The table lists effective hole mass, mean nearest-neighbour distance, effective electron mass and band gap for 13 crystals that contain bismuth. All values were calculated with optB88-vdW in CP2K 2026.2.

| crystal | structure | hole mass (mₑ) | mean nearest-neighbour distance (Å) | electron mass (mₑ) | band gap (eV) |
|---|---|---|---|---|---|
| CuBiNF | P3m1 | 2.384 | 2.07 | 0.75 | 0.37 |
| Ca2TaBiO6 | I4/m | 0.539 | 2.11 | 0.61 | 2.74 |
| AuBiNF | P3m1 | 1.469 | 2.23 | 0.44 | 0.58 |
| AgBiNF | P3m1 | 1.073 | 2.27 | 0.75 | 1.02 |
| Ca6BiSbN2 | Fm-3m | 0.137 | 2.65 | 0.14 | 0.38 |
| BiBrO | P4/nmm | 1.153 | 2.66 | 0.36 | 2.13 |
| Al6BiSb5 | P-4m2 | 0.142 | 2.71 | 0.06 | 0.99 |
| BiSbTeSe2 | R3m | 0.173 | 2.97 | 0.12 | 0.38 |
| CsBiS2 | R-3m | 0.868 | 3.05 | 0.23 | 1.20 |
| GeBiSbTe4 | R3m | 0.214 | 3.05 | 0.17 | 0.32 |
| GeBi2Sb2Te7 | P3m1 | 0.099 | 3.10 | 0.13 | 0.36 |
| SnBiSbTe4 | R3m | 0.106 | 3.15 | 0.13 | 0.35 |
| PbBi2Te4 | R-3m | 0.157 | 3.20 | 0.12 | 0.54 |

The largest effective hole mass is found for CuBiNF (2.384 mₑ), the smallest for GeBi2Sb2Te7 (0.099 mₑ). A larger effective electron mass mostly goes with a larger effective hole mass here. Compare Ca6BiSbN2 (effective electron mass 0.14 mₑ, effective hole mass 0.137 mₑ) with BiSbTeSe2 (effective electron mass 0.12 mₑ, effective hole mass 0.173 mₑ). Ca6BiSbN2 has the larger effective electron mass, yet the smaller effective hole mass. No monotonic trend in effective hole mass is found down the group: CuBiNF 2.384 mₑ, AgBiNF 1.073 mₑ, AuBiNF 1.469 mₑ.